Computed values of ionisation energy, band gap and electron affinity for films with (11-20) faces that contain selenium

The table below lists the ionisation energy, band gap and electron affinity of 10 films with (11-20) faces that contain selenium. All values were calculated with HSE06@PBE using GPAW. The crystal structures had been relaxed beforehand with PBEsol.

```
crystal,crystal structure,film,ionisation energy (eV),band gap (eV),electron affinity (eV)
Cd2TeSe(11-20),R3m,11.1 Å,5.8,1.88,3.957
ZnCd3Se4(11-20),P3m1,8.4 Å,6.4,2.50,3.925
CdSe(11-20),wurtzite,6.5 Å,6.4,2.59,3.799
Ge2SnTe2Se(11-20),P3m1,4.2 Å,4.7,0.93,3.771
MgCdSe2(11-20),P3m1,8.5 Å,6.6,2.89,3.709
MgCdSeS(11-20),–,"8 Å, Se at the surface",6.6,2.96,3.629
SnPbSe2(11-20),R-3m,8.5 Å,4.8,1.24,3.551
Pb3TeSeS(11-20),P3m1,8.7 Å,5.1,1.62,3.477
MgZn3Se2S2(11-20),P3m1,7.8 Å,6.7,3.45,3.203
MgSe(11-20),wurtzite,8.4 Å,7.0,3.79,3.180
```

The largest band gap in the table is found for MgSe(11-20) (3.79 eV), and the smallest band gap for Ge2SnTe2Se(11-20) (0.93 eV). The ionisation energy tends to be higher where the band gap is larger.